Density and effective hole mass of selected crystals of three elements

We report the density and effective hole mass of 9 crystals of three elements. All values were obtained from BLYP calculations performed with VASP.

| crystal | structure | density (g/cm³) | hole mass (mₑ) |
|---|---|---|---|
| Al3InO6 | R3 | 4.86 | 2.371 |
| Al3BiO6 | R3 | 6.04 | 2.027 |
| HfGeO4 | Cmmm | 7.50 | 1.830 |
| Si3SnO8 | Immm | 4.86 | 1.477 |
| ZrCdN2 | P3m1 | 6.53 | 0.431 |
| GeSiC2 | R3m | 4.39 | 0.418 |
| B2PN | P3m1 | 3.03 | 0.362 |
| LiGaC | half-Heusler | 4.56 | 0.245 |
| Al4SbAs3 | P-43m | 3.60 | 0.170 |

The effective hole mass ranges from 0.170 mₑ for Al4SbAs3 to 2.371 mₑ for Al3InO6. A larger effective hole mass is, for the most part, accompanied by a higher density.

This tendency is not without exceptions. Although Al3InO6 has the larger effective hole mass (2.371 mₑ against 0.431 mₑ for ZrCdN2), its density of 4.86 g/cm³ is lower than that of ZrCdN2, 6.53 g/cm³. The mean effective hole mass is 1.926 mₑ for the 4 crystals that contain oxygen and 0.325 mₑ for all others.